**Films that contain sulfur: electron affinity, ionisation energy and mean nearest-neighbour distance**

The electron affinity, ionisation energy and mean nearest-neighbour distance of 11 films that contain sulfur were computed at the PBEsol level with VASP. The table below collects the results.

```
crystal,crystal structure,film,electron affinity (eV),ionisation energy (eV),mean nearest-neighbour distance (Å)
Ba2S3(110),I4_1md,4.2 Å,2.511,4.228,2.59
BaHfS3(11-20),P3m1,8.9 Å,2.550,4.299,2.54
HgS(110),–,"10 Å, S at the surface",5.006,5.509,2.50
Cs2RbKS6(010),Cm,15.3 Å,3.078,4.473,2.55
SnS(010),Pnma,8.1 Å,4.064,5.136,2.56
CdHgSeS(11-20),R3m,4.2 Å,4.087,5.618,2.49
SrS(001),–,"15 Å, Sr at the surface",2.267,4.569,2.96
Mg2ZnCdS4(11-20),R-3m,9.2 Å,4.325,5.082,2.44
BaS(110),rock salt,15.7 Å,2.267,3.808,3.10
TlBS3(010),P2_1/c,5.9 Å,2.678,4.760,2.13
Zn2SeS(010),Pmc2_1,20.2 Å,4.019,5.665,2.34
```

The calculated mean nearest-neighbour distance was largest for BaS(110) (3.10 Å) and smallest for TlBS3(010) (2.13 Å). As a tendency, the mean nearest-neighbour distance was smaller for crystals with a higher ionisation energy.

One exception was HgS(110): its ionisation energy was higher than that of TlBS3(010) (5.509 eV against 4.760 eV), yet its mean nearest-neighbour distance was larger (2.50 Å against 2.13 Å). SnS(010) also departed from the tendency when compared with BaHfS3(11-20). Its ionisation energy was higher (5.136 eV against 4.299 eV), but its mean nearest-neighbour distance was larger (2.56 Å against 2.54 Å).